The table below listed the mean nearest-neighbour distance and minimum optical phonon frequency of 15 crystals that contain oxygen, all calculated with PBE in the unnamed plane-wave code.

```
crystal	structure	mean nearest-neighbour distance (Å)	min. optical phonon at Γ (cm⁻¹)
YNbSe2O2	P-4m2	2.38	-103.7
Gd2O3	P-3m1	2.32	97.6
Na3WMo2O6	C2/m	2.17	17.2
SrTi2PbO6	I-42m	2.12	-169.9
ZrO2	Pca2_1	2.08	116.6
K2TaAsO6	Fm-3m	2.07	172.8
HfNbO4	Cmmm	2.07	107.2
MgGaInO4	R3m	2.01	97.7
TiNbO4	Cmmm	2.00	117.4
GaInO3	R3c	2.00	126.1
MgZn3O4	P3m1	2.00	72.1
ZnGeO2	P3m1	1.99	47.3
LaNbO4	I4_1/a	1.98	90.1
Lu2Si2O7	C2/m	1.75	87.7
WSO6	P4mm	1.61	-159.0
```

Of all entries, YNbSe2O2 had the largest mean nearest-neighbour distance (2.38 Å) and WSO6 the smallest mean nearest-neighbour distance (1.61 Å). The minimum optical phonon frequency did not follow the mean nearest-neighbour distance in any clear way here.

In the table of phonon frequencies, a negative value stood for an imaginary frequency, which meant that the structure was not stable in this form.